In the following table you will find 7 films with (11-20) faces that contain tellurium together with their work function, surface energy and band gap. All of these numbers were calculated with PBE in GPAW 26.7.0.

| crystal | crystal structure | film | work function (eV) | surface energy (J/m²) | band gap (eV) |
|---|---|---|---|---|---|
| CrTe(11-20) | NiAs type | 8.2 Å | 4.3 | 0.449 | 0.00 |
| CoTe(11-20) | NiAs type | 7.9 Å | 4.6 | 0.521 | 0.00 |
| PtTeS(11-20) | P3m1 | 7.7 Å | 5.0 | 0.809 | 0.00 |
| PtTe(11-20) | R-3m | 7.9 Å | 4.8 | 0.729 | 0.00 |
| PtTe2(11-20) | CdI2 type | 8.1 Å | 4.8 | 0.681 | 0.00 |
| NiTe2(11-20) | CdI2 type | 3.9 Å | 4.4 | 0.383 | 0.00 |
| PdTe(11-20) | NiAs type | 4.2 Å | 4.3 | 0.397 | 0.00 |

Crystals with a higher surface energy mostly have a larger work function as well. Compare CrTe(11-20) with NiTe2(11-20). Although CrTe(11-20) has the higher surface energy, 0.449 J/m² against 0.383 J/m², its work function of 4.3 eV is smaller than that of NiTe2(11-20), 4.4 eV. The surface energy ranges from 0.383 J/m² for NiTe2(11-20) to 0.809 J/m² for PtTeS(11-20). Of the crystals in the table, 3 contain platinum. Their mean surface energy is 0.740 J/m², while the others average 0.438 J/m².